**Table of shear modulus, density and formation energy for crystals that contain hafnium**

The table lists the shear modulus, density and formation energy of 13 crystals that contain hafnium, calculated with PET-OMAD-S in UPET. Note on the mass column: these values follow from the formulas and are not calculated results.

```
crystal,shear modulus (GPa),mean atomic mass (u),density (g/cm³),formation energy (eV/atom)
Zr2Hf2CN3 (Cmmm),150.8,74.2,10.45,-1.7630
HfTa2C3 (P2_1/m),167.2,96.1,14.11,-0.8434
Hf4CN2 (Cmme),124.4,107.7,13.45,-1.4454
HfTi3B8 (P6/mmm),232.6,34.0,6.45,-1.0899
ZrHf3Mo8 (R3m),45.3,116.2,10.96,-0.1506
HfWN2 (C2/m),174.8,97.6,14.97,-0.9773
ZrHfTa2W2 (Pmma),47.4,166.5,14.73,-0.0546
HfTaN (P31m),118.0,124.5,14.81,-1.2624
Hf2Si2PBr (P4mm),82.5,87.3,8.44,-0.8327
Hf4CN (I-4m2),89.4,123.3,12.96,-1.0346
CaLi2HfSn4 (P4/mmm),33.9,88.4,6.76,-0.4555
Hf6W6BiSb3 (R3),74.7,171.8,15.42,0.0762
Hf3NbAlSi3 (Pm),85.2,92.5,9.16,-0.7372
```

No crystal in the table has a shear modulus above that of HfTi3B8, which is 232.6 GPa, and none has one below that of CaLi2HfSn4, which is 33.9 GPa. The formation energy mostly runs against the shear modulus: crystals with a higher shear modulus generally show a lower formation energy. An exception can be seen in HfTa2C3 and HfTaN. With a shear modulus of 167.2 GPa against 118.0 GPa, HfTa2C3 has the higher shear modulus, and still its formation energy is higher: −0.8434 eV/atom against −1.2624 eV/atom for HfTaN.